# Crystals with the wurtzite structure compared by density, lattice parameter c and band gap

Calculated values only: density, lattice parameter c and band gap of 10 crystals with the wurtzite structure, obtained with VASP 6.6.1 at the HSE06 level. Unlike the other columns, the mean atomic mass needs no calculation, only the formula.

```
crystal	density (g/cm³)	mean atomic mass (u)	c (Å)	band gap (eV)
InSb	5.61	118.3	7.59	0.334
HgSe	7.84	139.8	7.15	0.000
CdSe	5.47	95.7	7.09	1.566
MgSe	3.26	51.6	6.81	3.640
GaAs	5.25	72.3	6.59	1.341
ZnS	4.05	48.7	6.28	3.359
GeC	5.94	42.3	5.29	3.282
GaN	6.11	41.9	5.18	3.247
MgO	2.84	20.2	5.05	5.170
AlN	3.28	20.5	4.97	5.637
```

Broadly, where the band gap is larger, the density is lower. GeC and GaAs go against this: GeC has the larger band gap (3.282 eV against 1.341 eV), yet its density is higher, 5.94 g/cm³ against 5.25 g/cm³. GaN is a further exception: its band gap of 3.247 eV is larger than the 0.334 eV of InSb, yet its density, 6.11 g/cm³, is higher than that of InSb (5.61 g/cm³). The density ranges from 2.84 g/cm³ for MgO to 7.84 g/cm³ for HgSe.